### Data on point defects in crystals that contain carbon: density of states near the Fermi level and defect formation energy

Calculations with PBE in Quantum ESPRESSO 7.5 gave the density of states near the Fermi level and defect formation energy listed here for 8 point defects in crystals that contain carbon.

| crystal | crystal structure | defect | DOS within 0.4 eV of the Fermi level (states/eV per atom) | defect formation energy (eV) |
|---|---|---|---|---|
| Ti4ZnSiC2 | P-6m2 | Ti vacancy (site 1 of 2), cell of 31 atoms | 0.578 | 5.2 |
| NbVC2 | R-3m | Nb vacancy, cell of 27 atoms | 0.399 | 4.3 |
| Ti4AlInC2 | P-6m2 | In interstitial, cell of 33 atoms | 0.385 | 2.0 |
| Ti4CN3 | Cmmm | C-on-N antisite (site 1 of 2), cell of 32 atoms | 0.358 | 1.6 |
| TaNb2C3 | Immm | Ta-on-Nb antisite, cell of 30 atoms | 0.351 | -0.1 |
| TiNbCN | R3m | Nb vacancy, cell of 27 atoms | 0.296 | 3.3 |
| HfTiCN | R3m | C-on-N antisite, cell of 28 atoms | 0.283 | 1.6 |
| Si5Ge2C3 | P3m1 | Si-on-C antisite (site 2 of 3), cell of 30 atoms | 0.231 | 1.1 |

The defect formation energy is highest for the Ti vacancy in Ti4ZnSiC2 (5.2 eV) and lowest for the Ta-on-Nb antisite in TaNb2C3 (-0.1 eV). The density of states near the Fermi level and the defect formation energy tend to rise together: a higher density of states near the Fermi level usually goes with a higher defect formation energy. The C-on-N antisite in Ti4CN3 departs from this pattern relative to the Nb vacancy in TiNbCN. Its density of states near the Fermi level is higher, 0.358 states/eV per atom against 0.296 states/eV per atom, while its defect formation energy is lower, 1.6 eV against 3.3 eV. The defects are in the neutral charge state, and their energies are given for exchange of atoms with the pure elements.